# Crystals that contain silicon and their calculated band gaps

We consider 8 crystals that contain silicon. Their band gaps, given in the table, are results of RPBE+D3 calculations carried out in VASP. It should be mentioned that the crystal structures had been relaxed with PBEsol before these values were calculated. The mean atomic mass is given for reference. It is determined by the formula rather than by the calculations.

| crystal | structure | mean atomic mass (u) | band gap (eV) |
|---|---|---|---|
| SiO2 | rutile | 20.03 | 5.234 |
| Si3Ge3N8 | C2 | 29.59 | 3.029 |
| Si3N4 | P6_3/m | 20.04 | 4.389 |
| Si2N2O | Cmc2_1 | 20.04 | 5.223 |
| Si3GeC2 | Imm2 | 30.15 | 0.000 |
| Si3N4 | I-43d | 20.04 | 4.182 |
| Lu2Al2SiGe | Imm2 | 84.10 | 0.000 |
| Si3N4 | P31c | 20.04 | 4.773 |

The mean band gap is 1.010 eV among the 3 crystals that contain germanium and 4.760 eV among the rest. A general tendency may be observed here: the larger the band gap, the lower, as a rule, the mean atomic mass.